## Crystals of two elements and their calculated basal-plane Drude plasma energy, Young's modulus and basal-plane product of resistivity and mean free path

Let's start with the table. It holds the basal-plane Drude plasma energy, Young's modulus and basal-plane product of resistivity and mean free path of 6 crystals of two elements, all computed with PBEsol in VASP.

| crystal | basal-plane Drude plasma energy (eV) | Young's modulus (GPa) | basal-plane product of resistivity and mean free path (×10⁻¹⁶ Ω m²) |
|---|---|---|---|
| NbMo2 (I4/mmm) | 7.70 | 277 | 7.608 |
| Ta2Mo3 (R-3m) | 6.84 | 275 | 8.237 |
| TiCu (P4/nmm) | 4.64 | 177 | 9.466 |
| AlMo3 (P4/mmm) | 4.29 | 209 | 11.303 |
| CuIr2 (I4/mcm) | 2.75 | 152 | 12.491 |
| CuRu3 (P4/mmm) | 7.84 | 357 | 4.163 |

The Young's modulus spans from 152 GPa for CuIr2 up to 357 GPa for CuRu3. As a rough pattern, crystals with a higher Young's modulus also tend to have a higher basal-plane Drude plasma energy, though not every pair follows it. Not every pair fits. For AlMo3 the Young's modulus is 209 GPa and for TiCu it is 177 GPa, so AlMo3 is ahead there. Its basal-plane Drude plasma energy, however, is lower: 4.29 eV for AlMo3, 4.64 eV for TiCu.